### Calculated densities of states near the Fermi level of crystals with the rock-salt structure

This table summarizes densities of states near the Fermi level of 14 crystals with the rock-salt structure, as computed at the PBE level with GPAW 26.7.0. Prior to these calculations, the geometries were relaxed using PBEsol. The formula alone determines the mean atomic mass listed in the table.

```
crystal,DOS within 0.2 eV of the Fermi level (states/eV per atom),mean atomic mass (u)
ScS,0.51,38.51
GaSb,0.56,95.74
ScBi,0.19,126.97
ScN,0.03,29.48
TaN,0.41,97.48
HfN,0.30,96.25
TiN,0.41,30.94
NiSi,0.57,43.39
InTe,0.46,121.21
ScSe,0.59,61.96
ZrN,0.33,52.62
LaSb,0.14,130.34
SiC,0.14,20.05
LuS,0.41,103.52
```

With 0.59 states/eV per atom, the density of states near the Fermi level of ScSe is the highest in the set. At the other end, ScN has 0.03 states/eV per atom. In this set, mean atomic mass and density of states near the Fermi level appear unrelated.